Crystals that contain zirconium: minimum direct gap and effective hole mass

This table holds calculated minimum direct gap and effective hole mass for 10 crystals that contain zirconium. The method is PBE, the program CP2K 2026.2. Before these calculations, all structures had been relaxed with r2SCAN. The formula alone fixes the mean atomic mass, so it is not a result of the calculations.

| crystal | structure | minimum direct gap (eV) | hole mass (mₑ) | mean atomic mass (u) |
|---|---|---|---|---|
| ZrSiC2 | P6_3mc | 0.735 | 0.2 | 35.8 |
| KScZr2O6 | Pmm2 | 3.471 | 1.9 | 36.2 |
| NaLaZr2O6 | Amm2 | 3.684 | 1.5 | 44.0 |
| NaLaZr2O6 | I-42m | 3.728 | 1.2 | 44.0 |
| Sr2ZrO4 | I4/mmm | 3.348 | 1.4 | 47.2 |
| KLuZr2O6 | Pmm2 | 4.051 | 2.4 | 49.3 |
| Zr3HfS8 | Amm2 | 0.945 | 0.4 | 59.1 |
| BaZr2PbO6 | I-42m | 3.486 | 1.2 | 62.3 |
| Ba2ZrHfO6 | Fm-3m | 3.320 | 1.2 | 64.0 |
| Ba2ZrPbO6 | Fm-3m | 2.363 | 1.3 | 66.9 |

Of all entries, KLuZr2O6 has the largest effective hole mass (2.4 mₑ) and ZrSiC2 the smallest (0.2 mₑ). Crystals with a larger effective hole mass mostly have a larger minimum direct gap as well. Exceptions exist. For KScZr2O6, the effective hole mass is 1.9 mₑ and the minimum direct gap 3.471 eV, for NaLaZr2O6 (I-42m) they are 1.2 mₑ and 3.728 eV, so the effective hole mass of KScZr2O6 is larger while its minimum direct gap is smaller.